## Computed maximum shift of a host atom and maximum gap near the Fermi level across point defects in crystals that contain strontium

Calculated values of maximum shift of a host atom and maximum gap near the Fermi level are given for 10 point defects in crystals that contain strontium. The calculations used PBE in GPAW 26.7.0.

```
crystal    crystal structure                                               defect  max. shift of a host atom (Å)  max. gap near the Fermi level (eV)
SrBr2                   Pnma                    Sr interstitial, cell of 25 atoms                            2.5                               3.042
SrC2                  I4/mmm                     H interstitial, cell of 25 atoms                            0.3                               1.609
Sr2ZrTiO6               I4/m                  Ti-on-Sr antisite, cell of 30 atoms                            0.5                               2.569
SrCaTeS                  R3m                   S-on-Te antisite, cell of 28 atoms                            0.2                               1.749
BaSrH4                P4/mmm                  Sr-on-Ba antisite, cell of 24 atoms                            0.1                               0.803
BaSrF4                Pmn2_1  F vacancy (next to 1 Ba and 2 Sr), cell of 23 atoms                            0.1                               4.893
Ba2SrO3                P-3m1                    Cu interstitial, cell of 25 atoms                            0.6                               1.990
SrI2                fluorite                         Sr vacancy, cell of 23 atoms                            0.1                               3.159
SrCaBr4                 R-3m                         Ca vacancy, cell of 23 atoms                            0.1                               3.996
Sr2ZrSnO6               I4/m                         Sr vacancy, cell of 29 atoms                            0.3                               3.930
```

The maximum gap near the Fermi level of the F vacancy in BaSrF4 is the largest in the table, at 4.893 eV, and that of the Sr-on-Ba antisite in BaSrH4 the smallest, at 0.803 eV. Sorting by maximum gap near the Fermi level does not bring the maximum shift of a host atom into any clear order.